## Band gaps of crystals of space group P6_3mc

Listed here are 7 crystals of space group P6_3mc together with their band gaps, which were obtained from r2SCAN+rVV10 calculations in VASP. Prior to computing the properties, each structure was relaxed with PBEsol. As for the mean atomic mass, it is fixed by the formula and does not depend on the calculations.

```
crystal	mean atomic mass (u)	band gap (eV)
SiSnC2	42.7	1.375
MoN	55.0	0.000
SiC	20.0	2.577
KMgSb	61.7	0.939
KZnSb	75.4	0.621
KCdSb	91.1	0.319
WN	98.9	0.000
```

Crystals with a higher mean atomic mass tend to have a smaller band gap. Compared with MoN, KZnSb has a higher mean atomic mass (75.4 u vs. 55.0 u) and still a larger band gap (0.621 eV vs. 0.000 eV), contrary to the trend.